## Density, band gap and mean nearest-neighbour distance of crystals of space group P-4m2

Listed here are 11 crystals of space group P-4m2 with their density, band gap and mean nearest-neighbour distance, all calculated at the r2SCAN+SOC level using the unnamed code. Calculations of this kind do not show whether all of these crystals can be made, and some exist only on paper.

| crystal | density (g/cm³) | band gap (eV) | mean nearest-neighbour distance (Å) |
|---|---|---|---|
| Sc3AgAs2Se2 | 4.1 | 1.3 | 2.61 |
| Al3AgAs2Se2 | 4.3 | 1.6 | 2.46 |
| ZnCdTe2 | 5.7 | 1.1 | 2.71 |
| HgZnTe2 | 6.8 | 0.2 | 2.70 |
| YTaO4 | 8.1 | 2.9 | 2.10 |
| Th2AsPTe2 | 8.4 | 0.0 | 3.08 |
| Ti2PdPtGe2 | 8.6 | 0.8 | 2.56 |
| Hf3TiO8 | 9.1 | 2.7 | 2.02 |
| Hf3SnO8 | 9.7 | 3.3 | 2.04 |
| TiAl2W5 | 13.7 | 0.0 | 2.55 |
| TaAl2W5 | 15.3 | 0.0 | 2.57 |

On the whole, the mean nearest-neighbour distance is smaller where the band gap is larger. Not every pair fits. ZnCdTe2 has a band gap of 1.1 eV and TiAl2W5 one of 0.0 eV, yet the mean nearest-neighbour distance of ZnCdTe2 (2.71 Å) is larger than that of TiAl2W5 (2.55 Å). Sc3AgAs2Se2 and Ti2PdPtGe2 are a further exception: Sc3AgAs2Se2 has the larger band gap (1.3 eV against 0.8 eV), yet its mean nearest-neighbour distance is larger (2.61 Å against 2.56 Å). Of these crystals, Th2AsPTe2 has the largest mean nearest-neighbour distance, at 3.08 Å, whilst Hf3TiO8 has the smallest mean nearest-neighbour distance, at 2.02 Å.